**Calculated maximum gap near the Fermi level, distance to the site's neighbours and change in volume per atom for point defects in crystals that contain molybdenum**

Here are 8 point defects in crystals that contain molybdenum together with their maximum gap near the Fermi level, distance to the site's neighbours and change in volume per atom. These values are calculated, not measured: the method is rVV10, and the program is the unnamed code.

| crystal | crystal structure | defect | max. gap near the Fermi level (eV) | mean distance to neighbours (Å) | change in volume (%) |
|---|---|---|---|---|---|
| WMo3O12 | Pm | 8.33% N | 0.29 | 1.85 | 0.8 |
| MoCl3 | C2/m | S-doped, cell of 32 atoms | 0.46 | 2.27 | -0.2 |
| W2Mo2Te5Se2S | Cm | P-doped, cell of 24 atoms | 0.32 | 2.43 | -1.4 |
| WMoTe4 | P-6m2 | S-doped, cell of 24 atoms | 0.66 | 2.45 | -1.6 |
| WMoSe4 | P-6m2 | Cl-doped, cell of 24 atoms | 0.56 | 2.55 | -0.8 |
| Mo2SBr2 | Cmcm | Cl-doped, cell of 30 atoms | 0.96 | 2.57 | -0.6 |
| MoTe2 | P6_3/mmc | 6.25% Se | 0.67 | 2.59 | -1.1 |
| WMo3Te7Se | P3m1 | Cr-doped, cell of 48 atoms | 0.48 | 2.69 | -0.3 |

- If we sort by maximum gap near the Fermi level, Cl-doped Mo2SBr2 comes out on top with 0.96 eV and WMo3O12 with 8.33% N ends up last with 0.29 eV.
- Now compare maximum gap near the Fermi level with distance to the site's neighbours. On the whole, the crystals with a larger maximum gap near the Fermi level are also the ones whose distance to the site's neighbours is larger.
- A departure from this is found for S-doped WMoTe4 and Cr-doped WMo3Te7Se. Although the maximum gap near the Fermi level of S-doped WMoTe4 is larger (0.66 eV versus 0.48 eV), its distance to the site's neighbours is smaller (2.45 Å versus 2.69 Å).
- If we pick out the 5 crystals that contain tungsten, their mean maximum gap near the Fermi level is 0.46 eV, compared with 0.70 eV for the remaining ones.